Here you find 11 films that contain indium, each with its surface energy and mean nearest-neighbour distance. These numbers come from MACE-MPA-0+D3(BJ) calculations run in MACE 0.3.16.

| crystal | crystal structure | film | surface energy (J/m²) | mean nearest-neighbour distance (Å) |
|---|---|---|---|---|
| InCuO2(11-20) | P6_3/mmc | 5.0 Å | 1.15 | 1.901 |
| MgAlInO4(11-20) | R3m | 6.6 Å | 1.40 | 1.918 |
| InGaZnO4(11-20) | R3m | 5.0 Å | 1.37 | 1.955 |
| ScInN2(11-20) | R-3m | 6.5 Å | 2.15 | 2.139 |
| GaInP2(11-20) | P3m1 | 8.0 Å | 0.75 | 2.389 |
| InP(110) | zinc blende | 4.2 Å | 0.68 | 2.500 |
| LiInSe2(010) | Pna2_1 | 4.3 Å | 0.53 | 2.506 |
| In5SbAs2P2(100) | Imm2 | 8.7 Å | 0.64 | 2.594 |
| InAs(11-20) | wurtzite | 4.4 Å | 0.58 | 2.604 |
| GaInSb2(11-20) | R3m | 6.7 Å | 0.59 | 2.687 |
| InSb(110) | zinc blende | 14.1 Å | 0.58 | 2.818 |

In most cases, the crystal with the larger mean nearest-neighbour distance has the lower surface energy. An exception: ScInN2(11-20) has a mean nearest-neighbour distance of 2.139 Å and InCuO2(11-20) one of 1.901 Å, so the mean nearest-neighbour distance of ScInN2(11-20) is larger. Even so, the surface energy of ScInN2(11-20) (2.15 J/m²) is higher than that of InCuO2(11-20) (1.15 J/m²).